**Calculated density of states near the Fermi level, distance to the site's neighbours and change in volume per atom of point defects in crystals that contain germanium**

We look at the density of states near the Fermi level, distance to the site's neighbours and change in volume per atom of 9 point defects in crystals that contain germanium. The numbers are calculated, not measured. The method is r2SCAN, and the program is the unnamed code.

\begin{tabular}{lrrrrr}
\hline
crystal & crystal structure & defect & DOS within 0.4 eV of the Fermi level (states/eV per atom) & mean distance to neighbours (Å) & change in volume (\%) \\
\hline
Si5GeC4 & Imm2 & P-doped, cell of 30 atoms & 0.088 & 1.817 & -0.7 \\
Si6GeC5 & Cm & 16.7\% Ga & 0.079 & 1.979 & 1.3 \\
GePb3C2 & P3m1 & 25\% B & 0.224 & 2.362 & 0.4 \\
BaIrGe & P4/nmm & Si-doped, cell of 48 atoms & 0.537 & 2.371 & -0.2 \\
Si3GeSn2C4 & R3m & P-doped, cell of 30 atoms & 0.130 & 2.380 & 3.6 \\
Si2Ge9C & P3m1 & Bi-doped, cell of 36 atoms & 0.126 & 2.693 & 2.7 \\
Zr3Ti3SiGe2 & P-62m & Bi-doped, cell of 54 atoms & 0.623 & 2.909 & 1.1 \\
GaIn3GeTe5 & Imm2 & Bi-doped, cell of 30 atoms & 0.369 & 3.023 & 0.1 \\
Zr6Co4Si5Ge & Cm & 16.7\% Sc & 0.654 & 3.067 & 0.0 \\
\hline
\end{tabular}

A larger distance to the site's neighbours usually means a higher density of states near the Fermi level in this table. The link is a tendency, not an exact one. One exception is Bi-doped Si2Ge9C against GePb3C2 with 25% B. Bi-doped Si2Ge9C has the larger distance to the site's neighbours (2.693 Å against 2.362 Å). Yet its density of states near the Fermi level is lower: 0.126 states/eV per atom against 0.224 states/eV per atom.